### Survey of formation energy, volume per atom and net spin moment per atom in crystals of three elements

Listed below are 12 crystals of three elements with their formation energy, volume per atom and net spin moment per atom. All values were computed with PBE using VASP 6.6.1.

| crystal | formation energy (eV/atom) | volume per atom (Å³) | net moment per atom (μB) |
|---|---|---|---|
| Lu3Ni11C4 (P6/mmm) | -0.16 | 11.4 | 0.00 |
| V5Fe5Si6 (Amm2) | -0.48 | 12.0 | 0.37 |
| MgCo4Ge (P-6m2) | 0.12 | 12.1 | 0.65 |
| Co15Au4Sb (P4/mmm) | 0.16 | 12.8 | 1.20 |
| CoRh2Si4 (Pnma) | -0.62 | 13.7 | 0.00 |
| BaFe9Ge2 (I4_1/amd) | 0.10 | 14.3 | 1.64 |
| Fe4SbAs (F-43m) | 0.03 | 14.8 | 1.18 |
| Mg3Ga7Co2 (C2/c) | -0.24 | 16.9 | 0.00 |
| HfTaNi (Amm2) | -0.21 | 17.0 | 0.00 |
| YAl4Ni (Cmcm) | -0.56 | 17.3 | 0.00 |
| SrCr2P2 (Cccm) | -0.29 | 18.2 | 0.00 |
| Hf5NiSb3 (P6_3/mcm) | -0.52 | 20.2 | 0.00 |

No crystal in the table exceeds the formation energy of Co15Au4Sb, which is 0.16 eV/atom. None falls below that of CoRh2Si4, which is -0.62 eV/atom. A larger net spin moment per atom generally goes with a higher formation energy. An exception is V5Fe5Si6. With a larger net spin moment per atom than Lu3Ni11C4 (0.37 μB and 0.00 μB), it has the lower formation energy (-0.48 eV/atom and -0.16 eV/atom). Measured volumes are usually slightly smaller than those from PBE, so the calculated densities are slightly too low.